We report the surface energy and band gap of 9 films that contain cadmium. The values were obtained from PBE calculations in GPAW 26.7.0.

| crystal | crystal structure | film | surface energy (J/m²) | band gap (eV) |
|---|---|---|---|---|
| Cd2AsBr(11-20) | P3m1 | 4.5 Å | 0.093 | 1.8 |
| LiCdAg2(110) | Heusler | 11.7 Å | 0.664 | 0.0 |
| CdPbTeSe(11-20) | R3m | 4.4 Å | 0.092 | 2.0 |
| BeCdHgTe3(11-20) | P3m1 | 4.5 Å | 0.086 | 1.9 |
| In2CdSe4(101) | I-42m | 5.3 Å | 0.382 | 1.3 |
| CdHg2Te2S(11-20) | P3m1 | 9.1 Å | 0.102 | 0.9 |
| CdSiO3(100) | C2/m | 13.5 Å | 0.084 | 2.1 |
| Zn2CdO3(11-20) | P3m1 | 6.7 Å | 0.667 | 1.0 |
| SrCdSi3(100) | I4mm | 7.0 Å | 0.455 | 0.0 |

The highest surface energy in the table belongs to Zn2CdO3(11-20), at 0.667 J/m², and the lowest surface energy to CdSiO3(100), at 0.084 J/m². On the whole, the surface energy and the band gap move in opposite directions, with a higher surface energy mostly matching a smaller band gap. A departure from this pattern appears for Zn2CdO3(11-20) and SrCdSi3(100). The surface energy is higher for Zn2CdO3(11-20) (0.667 J/m²) than for SrCdSi3(100) (0.455 J/m²), yet the band gap is larger for Zn2CdO3(11-20) (1.0 eV) than for SrCdSi3(100) (0.0 eV). Despite a similar surface energy, 0.664 J/m² for LiCdAg2(110) and 0.667 J/m² for Zn2CdO3(11-20), the two crystals differ clearly in band gap: 0.0 eV against 1.0 eV. The mean surface energy is 0.093 J/m² among the 3 crystals that contain tellurium and 0.391 J/m² among the others.